The table below lists the formation energy, band gap and elastic constant C33 of 11 crystals of four elements, all calculated with PBE+D3 in CP2K 2026.2.

| crystal | formation energy (eV/atom) | band gap (eV) | C33 (GPa) |
|---|---|---|---|
| LiAgBrCl (P4/mmm) | -1.1577 | 1.04 | 63 |
| LiIn2AgSe4 (I-4) | -0.6827 | 0.78 | 55 |
| Ba2Ag2BiP (P-6m2) | -0.6636 | 0.00 | 51 |
| AlIn2AsP2 (P3m1) | -0.3428 | 0.49 | 127 |
| Sn2TeSeS2 (P3m1) | -0.2764 | 0.00 | 25 |
| AlIn3SbAs3 (P3m1) | -0.2091 | 0.00 | 106 |
| AlBAsN (P-6m2) | -0.1994 | 0.63 | 27 |
| AlTlAsP (P3m1) | -0.1418 | 0.00 | 127 |
| AuSbSeS (R3m) | -0.0500 | 0.46 | 161 |
| AlBSbAs (R3m) | 0.0312 | 0.80 | 189 |
| GaBSbAs (R3m) | 0.0582 | 0.72 | 188 |

As a rule, though not without exceptions, the formation energy is higher where the elastic constant C33 is higher. One pair that goes against it is LiAgBrCl and Sn2TeSeS2. Although LiAgBrCl has the higher elastic constant C33, 63 GPa compared with 25 GPa, its formation energy of -1.1577 eV/atom is lower than the -0.2764 eV/atom of Sn2TeSeS2.